This entry collects density, mean nearest-neighbour distance and effective electron mass of 6 crystals of space group Amm2, each obtained with PBEsol in VASP.

```
crystal        density (g/cm³)  mean nearest-neighbour distance (Å)  electron mass (mₑ)
AlGa3As3P                 4.62                               2.4092               0.070
TaBiSb2O10                5.46                               1.9180               0.481
KScSn2O6                  5.21                               2.0945               0.234
SrCaLi4Nb4O14             4.51                               1.9793               0.553
ZrHfPb2O6                 9.11                               2.1276               0.319
MgSn3O4                   5.81                               2.0958               0.254
```

The mean nearest-neighbour distance and the density show no clear relation in this table. The densities span 4.51 g/cm³ (SrCaLi4Nb4O14) to 9.11 g/cm³ (ZrHfPb2O6).